# Calculated electron affinity, band gap and ionisation energy of films with (111) faces

The table lists the electron affinity, band gap and ionisation energy of 9 films with (111) faces, calculated with HSE06 in VASP. Before these calculations, all structures had been relaxed with PBEsol.

| crystal | crystal structure | film | electron affinity (eV) | band gap (eV) | ionisation energy (eV) |
|---|---|---|---|---|---|
| CaF2(111) | fluorite | 12.5 Å | 1.08 | 8.58 | 9.66 |
| Li2Se(111) | antifluorite | 17.2 Å | 1.13 | 4.03 | 5.16 |
| Cs2GeCl6(111) | Fm-3m | 5.9 Å | 3.67 | 3.87 | 7.55 |
| Cs2TiCl6(111) | Fm-3m | 5.9 Å | 3.83 | 3.77 | 7.60 |
| C(111) | diamond | 6.2 Å, H-capped | 0.82 | 3.65 | 4.47 |
| Cu2O(111) | Pn-3m | 9.8 Å | 3.75 | 1.93 | 5.68 |
| Si(111) | diamond | 9.4 Å, H-capped | 3.47 | 1.76 | 5.23 |
| Si3Cl(111) | – | 9 Å, H-capped, Cl at the surface | 4.56 | 1.62 | 6.18 |
| Ag2O(111) | Pn-3m | 8.1 Å | 4.15 | 1.59 | 5.75 |

At 4.56 eV, the electron affinity of Si3Cl(111) is the largest in the table. At 0.82 eV, that of C(111) is the smallest. Crystals with a larger band gap mostly have a smaller electron affinity. Cs2TiCl6(111) and Si(111) run against this: Cs2TiCl6(111) has the larger band gap (3.77 eV against 1.76 eV), yet its electron affinity is larger (3.83 eV against 3.47 eV).